Listed are 12 crystals of space group P3m1 with their elastic constant C11, volume per atom and elastic constant C44, as calculated by MACE-MPA-0 in MACE.

```
crystal      C11 (GPa)  volume per atom (Å³)  C44 (GPa)
Mg6Te5Se         59.26                  33.2      10.46
GaIn3Sb2As2      71.11                  31.5      17.88
Mg2SeS           74.78                  25.2      17.42
Mg2HgS3          82.63                  24.5      15.90
CdZnS2           84.79                  23.1      18.02
In2BAsP2         60.46                  22.5      15.65
AlGa2P3         149.60                  20.9      36.86
GaCuSO          101.15                  15.5      18.01
Mg3Cd5O8        121.75                  15.2      20.55
HfCo2Cu         133.51                  13.9      27.08
Zn5CdO6         162.65                  13.1      27.15
HfTiCrN3        396.81                   9.8     122.64
```

The volume per atom is largest for Mg6Te5Se, with 33.2 Å³, and smallest for HfTiCrN3, with 9.8 Å³. The elastic constant C11 and the volume per atom tend to move in opposite directions, a higher elastic constant C11 usually being accompanied by a smaller volume per atom. The tendency does not hold for Mg2SeS compared with In2BAsP2. With elastic constant C11 values of 74.78 GPa and 60.46 GPa, their volumes per atom are 25.2 Å³ and 22.5 Å³, so the volume per atom of Mg2SeS is larger. If the table is divided, the 3 crystals that contain oxygen give a mean volume per atom of 14.6 Å³, and the others give 22.7 Å³.